Computed band gap and Poisson's ratio across crystals that contain silver

The table below lists the band gap and Poisson's ratio of 8 crystals that contain silver. All values were calculated with BEEF-vdW in VASP.

| crystal | structure | band gap (eV) | Poisson's ratio |
|---|---|---|---|
| Mg2AlAgSe4 | I-42m | 1.8 | 0.34 |
| AgHgSCl | Pmma | 1.4 | 0.39 |
| AlAgTe2 | I-42d | 1.1 | 0.33 |
| Al2CuAgTe4 | I-4 | 1.0 | 0.31 |
| InAgS2 | I-42d | 0.5 | 0.36 |
| TlAgS2 | I-42d | 0.0 | 0.37 |
| InTlAg2S4 | I-4 | 0.0 | 0.37 |
| Al4Co2AgRu | I4/mmm | 0.0 | 0.27 |

Of all crystals in the table, AgHgSCl has the highest Poisson's ratio, at 0.39, and Al4Co2AgRu the lowest, at 0.27. In these data the band gap does not follow the Poisson's ratio in any evident way. Splitting the table into the 4 crystals that contain sulfur and the rest gives mean Poisson's ratio values of 0.37 and 0.31. It should be kept in mind that some of these crystals exist only on paper, and calculations like these do not show whether they can be made.